### Results for crystals that contain tungsten: formation energy, density and mean nearest-neighbour distance

This table collects calculated formation energy, density and mean nearest-neighbour distance for 6 crystals that contain tungsten, obtained with MACE-MPA-0+D3(BJ) in MACE.

```
crystal,formation energy (eV/atom),density (g/cm³),mean nearest-neighbour distance (Å)
W2MoS6 (Cm),-0.97,6.874,2.41
W2MoSeS5 (Cm),-0.90,7.167,2.42
WMoSe2S2 (Cm),-0.80,7.309,2.45
W3MoTe3Se5 (Pm),-0.42,8.941,2.58
WTeSe (P-6m2),-0.31,9.662,2.64
WMoTe4 (Cm),-0.18,8.789,2.71
```

The formation energy ranges from -0.97 eV/atom for W2MoS6 to -0.18 eV/atom for WMoTe4. Ranking the crystals by formation energy gives the same ranking as by mean nearest-neighbour distance, without exception. The mean formation energy is -0.89 eV/atom among the 3 crystals that contain sulfur and -0.30 eV/atom among the others.